Calculated volume per atom and density for crystals with the bcc structure

Using GPAW 26.7.0 with PBEsol, the volume per atom and density of 14 crystals with the bcc structure were calculated, and they are listed in the following table.

```
crystal  volume per atom (Å³)  density (g/cm³)
Ba                      58.87             3.87
Ca                      40.52             1.64
Bi                      29.95            11.59
Pb                      29.47            11.68
Sn                      25.85             7.63
Hf                      21.44            13.82
Cd                      21.05             8.87
Li                      20.23             0.57
Ag                      16.80            10.66
Al                      16.62             2.70
Ti                      16.47             4.83
Pt                      15.17            21.35
Pd                      14.70            12.02
Fe                      10.93             8.48
```

The volume per atom ranges from 10.93 Å³ for Fe to 58.87 Å³ for Ba. The density does not follow the volume per atom in any clear way for these crystals. A crystal's density is its mean atomic mass over its volume per atom. For masses in u and volumes in Å³, the factor 1.6605 converts this ratio to g/cm³.